## Computed density and volume per atom for a set of crystals of space group C2/m

The table below collects the calculated density and volume per atom of 9 crystals of space group C2/m, obtained with MACE-MPA-0 in MACE. As for the mean atomic mass, it follows from the formula and involves no calculation.

```
crystal    mean atomic mass (u)  density (g/cm³)  volume per atom (Å³)
NiRu2                        87           11.136                12.965
W5Te8                       149           10.336                23.975
Co2Rh                        74            9.907                12.335
NbSb2                       112            8.201                22.705
Cr2CoAuO4                    53            7.193                12.233
ZnCd5S6                      68            5.483                20.692
NaSc2AuO4                    47            5.398                14.375
RbKLa2Te4                   114            4.618                41.023
Ga2AsP                       61            4.600                22.143
```

Where the mean atomic mass is higher, the volume per atom is usually larger too. Against this tendency, NiRu2 has a higher mean atomic mass than Ga2AsP (87 u against 61 u) but a smaller volume per atom (12.965 Å³ against 22.143 Å³).

Another counterexample involves Co2Rh and NaSc2AuO4. The mean atomic mass of Co2Rh is higher, at 74 u against 47 u for NaSc2AuO4, whereas its volume per atom, 12.335 Å³, is smaller than that of NaSc2AuO4, 14.375 Å³. Of the crystals listed, RbKLa2Te4 has the largest volume per atom, 41.023 Å³, and Cr2CoAuO4 the smallest, 12.233 Å³. NbSb2 and RbKLa2Te4 have nearly the same mean atomic mass (112 u and 114 u) but clearly different volumes per atom (22.705 Å³ and 41.023 Å³). Calculations of this kind do not show whether all of these crystals can be made, and some of them exist only on paper.